Density and mean nearest-neighbour distance for crystals of space group Cm

For 10 crystals of space group Cm, the density and mean nearest-neighbour distance were calculated in VASP 6.6.1 at the rev-vdW-DF2 level and are listed in the table.

| crystal | density (g/cm³) | mean nearest-neighbour distance (Å) |
|---|---|---|
| Ti2Tl2AsPSe10 | 5.3 | 2.452 |
| Sn3Se2S4 | 4.9 | 2.629 |
| NbW3S8 | 6.9 | 2.421 |
| Al3B3SbN5 | 2.8 | 1.654 |
| TiPtTe2Se2 | 7.6 | 2.557 |
| Pb3C5 | 7.6 | 1.730 |
| Sn3Se4S2 | 5.4 | 2.670 |
| Ba2CuAgO3 | 5.4 | 2.063 |
| Nb2Sn2Se3S5 | 4.8 | 2.519 |
| GaAgTeSe | 6.9 | 2.680 |

The mean nearest-neighbour distance is largest for GaAgTeSe and smallest for Al3B3SbN5, with values of 2.680 Å and 1.654 Å. Knowing the mean nearest-neighbour distance of a crystal in this table says little about its density. The mean nearest-neighbour distance hardly separates TiPtTe2Se2 (2.557 Å) from Nb2Sn2Se3S5 (2.519 Å). The density does, at 7.6 g/cm³ against 4.8 g/cm³.